**Calculated values of formation energy, mean nearest-neighbour distance and minimum direct gap for crystals of two elements**

Using PBE+D3(BJ) in the unnamed code, we calculated the formation energy, mean nearest-neighbour distance and minimum direct gap of 9 crystals of two elements, which the table below summarizes. No calculation enters the mean atomic mass, which is fixed by the chemical formula.

| crystal | structure | formation energy (eV/atom) | mean nearest-neighbour distance (Å) | mean atomic mass (u) | minimum direct gap (eV) |
|---|---|---|---|---|---|
| InTe | R3m | -0.2709 | 2.82 | 121 | 0.23 |
| HfSe2 | Pca2_1 | -1.1806 | 2.63 | 112 | 1.11 |
| InS | C2/m | -0.6127 | 2.55 | 73 | 1.41 |
| IrBr3 | C2/m | -0.4811 | 2.50 | 108 | 1.50 |
| GaSe | P-6m2 | -0.5613 | 2.46 | 74 | 0.80 |
| AlCl3 | C2/m | -1.6610 | 2.33 | 33 | 5.21 |
| TiCl4 | C2/c | -1.6754 | 2.26 | 38 | 2.46 |
| SeS2 | C2 | -0.0486 | 2.14 | 48 | 1.55 |
| GeO2 | I-42d | -1.6075 | 1.77 | 35 | 3.94 |

Crystals with a higher mean atomic mass tend to have a smaller minimum direct gap. The trend does not hold for HfSe2 and GaSe. Although the mean atomic mass of HfSe2 is higher (112 u compared with 74 u), its minimum direct gap is larger, at 1.11 eV against 0.80 eV.